Crystals of space group Pmn2_1 that contain oxygen: lattice parameter a, band gap and density

Table 1 lists the lattice parameter a, band gap and density of 6 crystals of space group Pmn2_1 that contain oxygen, calculated at the SCAN level with VASP.

```
crystal  a (Å)  band gap (eV)  density (g/cm³)
TaNbO5   3.816            2.7              6.1
TaVO5    3.716            1.9              5.7
ZrSiO4   3.003            3.1              5.0
SnSiO4   2.953            2.8              5.9
AlHO2    2.825            7.0              3.6
TiSiO4   2.812            2.0              4.3
```

Of all entries, TaNbO5 has the largest lattice parameter a (3.816 Å) and TiSiO4 the smallest (2.812 Å). With few exceptions, the density is higher where the lattice parameter a is larger. For TaVO5 and SnSiO4, the trend does not hold: the lattice parameter a is 3.716 Å for TaVO5 and 2.953 Å for SnSiO4, whereas the density is 5.7 g/cm³ and 5.9 g/cm³, respectively, so the density of TaVO5 is lower.